We ran PBE calculations in SIESTA 5.4.2 for 13 crystals that contain phosphorus. The table shows the resulting densities of states near the Fermi level. Structure relaxation was done separately, with PBEsol. The mean atomic mass follows directly from each formula.

```json
[
  {"crystal": "MoP4", "structure": "C2/c", "DOS within 0.2 eV of the Fermi level (states/eV per atom)": 0.08, "mean atomic mass (u)": 43.97},
  {"crystal": "ScGaP", "structure": "P-62m", "DOS within 0.2 eV of the Fermi level (states/eV per atom)": 0.38, "mean atomic mass (u)": 48.55},
  {"crystal": "Al2InAuP4", "structure": "Pmm2", "DOS within 0.2 eV of the Fermi level (states/eV per atom)": 0.34, "mean atomic mass (u)": 61.21},
  {"crystal": "TaNbP2", "structure": "P-6m2", "DOS within 0.2 eV of the Fermi level (states/eV per atom)": 0.18, "mean atomic mass (u)": 83.95},
  {"crystal": "CaCoNiP2", "structure": "I-4m2", "DOS within 0.2 eV of the Fermi level (states/eV per atom)": 0.69, "mean atomic mass (u)": 43.93},
  {"crystal": "TaNb2P3", "structure": "I4/mmm", "DOS within 0.2 eV of the Fermi level (states/eV per atom)": 0.77, "mean atomic mass (u)": 76.61},
  {"crystal": "CaPd2P2", "structure": "I4/mmm", "DOS within 0.2 eV of the Fermi level (states/eV per atom)": 0.35, "mean atomic mass (u)": 62.97},
  {"crystal": "CaNiAgP2", "structure": "I-4m2", "DOS within 0.2 eV of the Fermi level (states/eV per atom)": 0.26, "mean atomic mass (u)": 53.72},
  {"crystal": "AlB4P2N3", "structure": "Cm", "DOS within 0.2 eV of the Fermi level (states/eV per atom)": 0.15, "mean atomic mass (u)": 17.42},
  {"crystal": "YNi2P2", "structure": "I4/mmm", "DOS within 0.2 eV of the Fermi level (states/eV per atom)": 0.30, "mean atomic mass (u)": 53.65},
  {"crystal": "CaCu2P2", "structure": "I4/mmm", "DOS within 0.2 eV of the Fermi level (states/eV per atom)": 0.30, "mean atomic mass (u)": 45.82},
  {"crystal": "Ag5PBr2", "structure": "R-3m", "DOS within 0.2 eV of the Fermi level (states/eV per atom)": 0.14, "mean atomic mass (u)": 91.27},
  {"crystal": "TaVBe2P2", "structure": "P-6m2", "DOS within 0.2 eV of the Fermi level (states/eV per atom)": 0.76, "mean atomic mass (u)": 51.98}
]
```

Of all entries, TaNb2P3 has the highest density of states near the Fermi level, 0.77 states/eV per atom. MoP4 has the lowest one, 0.08 states/eV per atom. The table shows no clear link between density of states near the Fermi level and mean atomic mass. The mean density of states near the Fermi level is 0.57 states/eV per atom for the 3 crystals that contain tantalum. It is 0.30 states/eV per atom for all other entries.